Here are calculated values for 12 crystals of two elements, covering densities of states near the Fermi level, obtained with optB88-vdW using Quantum ESPRESSO. These calculations start from structures that had already been relaxed with PBE. The mean atomic mass given in the table is derived from the formula alone.

```
crystal	DOS within 0.2 eV of the Fermi level (states/eV per atom)	mean atomic mass (u)
Cu3Pt (Cu3Au type)	0.406	96
NbN (NiAs type)	0.202	53
Ag3Bi (Cu3Au type)	0.309	133
Ag3Sn (Cu3Au type)	0.315	111
ZrN (NiAs type)	0.317	53
NbW (Cmme)	0.627	138
TiW (Cmme)	1.410	116
Pt2Si3 (P6_3/mmc)	0.311	95
Ag3Au (Cu3Au type)	0.279	130
TiH2 (fluorite)	0.594	17
TiN (rock salt)	0.432	31
TaN (NiAs type)	0.168	97
```

Of all the entries, TiW shows the highest density of states near the Fermi level (1.410 states/eV per atom) and TaN the lowest (0.168 states/eV per atom). The mean atomic mass does not follow the density of states near the Fermi level in any clear way in this set. Splitting the table, the 3 crystals that contain titanium come to a mean density of states near the Fermi level of 0.812 states/eV per atom, and the others to 0.326 states/eV per atom.